We calculate the density of states near the Fermi level and Fermi velocity of 8 crystals that contain nickel. We use vdW-DF-C09 and run the calculations in SIESTA. The table below shows the results. Before these calculations we relax all structures with PBE. The formula fixes the mean atomic mass. The calculations do not produce it.

```
crystal,DOS within 0.2 eV of the Fermi level (states/eV per atom),mean Fermi velocity (×10⁵ m/s),mean atomic mass (u)
Mg2Ni (antifluorite),0.40,7.6,36
FeNi (P4/mmm),0.64,4.6,57
CoNiAs2 (P-3m1),0.70,4.3,67
FeNi (WC type),0.88,3.3,57
FeNi (C2/m),0.88,3.0,57
FeNi (R-3m),0.91,3.4,57
FeNiAu2 (P4/mmm),1.35,2.3,127
AlCoNi (half-Heusler),1.57,1.6,48
```

Crystals with a higher Fermi velocity mostly have a lower density of states near the Fermi level. FeNi (C2/m) has a Fermi velocity of 3.0 ×10⁵ m/s and a density of states near the Fermi level of 0.88 states/eV per atom. FeNi (R-3m) has a higher Fermi velocity, 3.4 ×10⁵ m/s. Its density of states near the Fermi level, 0.91 states/eV per atom, is nonetheless higher. This pair goes against the trend. The Fermi velocity ranges from 1.6 ×10⁵ m/s for AlCoNi to 7.6 ×10⁵ m/s for Mg2Ni.